Crystals that contain silver: calculated Poisson's ratio, maximum zone-centre phonon frequency without LO shift and Debye temperature

Listed below are the Poisson's ratio, maximum zone-centre phonon frequency without LO shift and Debye temperature of 18 crystals that contain silver, as calculated using PET-OMAD-S and the UPET 0.3.1 code.

```
crystal       structure  Poisson's ratio  max. phonon at Γ, no LO shift (cm⁻¹)  elastic Debye temperature (K)
CuAgSn           I4/mmm           0.4453                                182.01                         136.18
LaAg          CsCl type           0.4254                                 98.69                         120.77
InAg6Sn          P4/mmm           0.4054                                159.95                         184.92
Ag3Sn        Cu3Au type           0.4016                                161.48                         193.40
Ag2HgSnSe3S          Cm           0.3824                                304.53                         163.38
MgAg2SnSe4        I-42m           0.3706                                274.56                         184.07
CuAg11Sn4          Fmm2           0.3697                                169.13                         208.69
AgGaS2            I-42d           0.3647                                348.86                         250.88
Ag2HgSiTe4        I-42m           0.3587                                337.57                         157.70
TaAgW3               Cm           0.3580                                190.03                         276.92
NaAgHgTe2         P-4m2           0.3511                                197.17                         147.93
InAg             P6/mmm           0.3496                                183.26                         194.31
AgMo3        Cu3Au type           0.3444                                236.90                         368.57
MgZnAg6          P4/mmm           0.3327                                232.83                         264.44
CaAgTeF          P4/nmm           0.3252                                261.89                         237.96
LaAgSb2          P4/nmm           0.3111                                151.21                         214.56
AlCuAg             Imma           0.2872                                475.18                         366.78
BaAgAs            P-6m2           0.2695                                169.58                         222.61
```

The Debye temperature tends to be lower where the Poisson's ratio is higher, although the trend is not strict. An exception is Ag3Sn: its Poisson's ratio (0.4016) is higher than that of NaAgHgTe2 (0.3511), yet its Debye temperature (193.40 K) is higher than that of NaAgHgTe2 (147.93 K). TaAgW3 and LaAgSb2 likewise do not follow the tendency. With 0.3580, the Poisson's ratio of TaAgW3 is higher than the 0.3111 of LaAgSb2, but its Debye temperature (276.92 K) is higher than that of LaAgSb2 (214.56 K). The mean Poisson's ratio is 0.3958 for the 6 crystals that contain tin and 0.3398 for the rest of the set.